The table below lists the volume per atom and density I have calculated so far for 6 crystals of space group P6_3/mmc, using PBEsol+D4 in the unnamed plane-wave code. The mean atomic mass column is taken from the formulas and not from any of the runs.

```
crystal,volume per atom (Å³),mean atomic mass (u),density (g/cm³)
C,5.6,12.01,3.6
BN,8.8,12.41,2.3
Ni2Si,10.4,48.49,7.7
Ge,22.4,72.63,5.4
In2Sb,25.5,117.13,7.6
Hf2S,18.7,129.68,11.5
```

- In2Sb comes out with the largest volume per atom in the table, 25.5 Å³, while the smallest volume per atom, 5.6 Å³, belongs to C.
- Broadly, a crystal with a larger volume per atom also has a higher mean atomic mass in these results.
- I note an exception in Ge compared with Hf2S: its volume per atom is larger (22.4 Å³ versus 18.7 Å³), while its mean atomic mass is lower (72.63 u versus 129.68 u).